Calculated values of electron affinity, band gap and ionisation energy follow for 9 films with (010) faces. Method: HSE06. Program: VASP. Geometry relaxation was done with a different method, PBE, before these calculations.

\begin{tabular}{lrrrrr}
\hline
crystal & crystal structure & film & electron affinity (eV) & band gap (eV) & ionisation energy (eV) \\
\hline
Si4SO7(010) & – & 9 Å, S at the surface & 4.548 & 2.2 & 6.770 \\
MgMnS2(010) & Cm & 5.5 Å & 3.206 & 2.2 & 5.450 \\
Pb5TeS4(010) & C2/m & 6.5 Å & 4.088 & 0.7 & 4.804 \\
GeSe2(010) & Fdd2 & 22.1 Å & 4.441 & 2.0 & 6.420 \\
SnS(010) & Pnma & 6.0 Å & 4.183 & 1.3 & 5.514 \\
TiSiO4(010) & Cmmm & 15.9 Å & 6.179 & 2.4 & 8.586 \\
TiO2(010) & Pnma & 9.4 Å & 3.978 & 4.4 & 8.395 \\
Sc2GeTe3Se(010) & Imm2 & 8.8 Å & 3.729 & 1.2 & 4.958 \\
Sc2BiN3(010) & Immm & 7.2 Å & 2.781 & 0.9 & 3.723 \\
\hline
\end{tabular}

TiSiO4(010) has the largest electron affinity in the table, at 6.179 eV. Sc2BiN3(010) has the smallest, at 2.781 eV. Crystals with a higher ionisation energy mostly have a larger electron affinity as well. MgMnS2(010) and Pb5TeS4(010) go against this. MgMnS2(010) has the higher ionisation energy (5.450 eV against 4.804 eV), yet its electron affinity is smaller: 3.206 eV against 4.088 eV. Mean electron affinity: 4.902 eV for the 3 crystals that contain oxygen, 3.738 eV for the rest.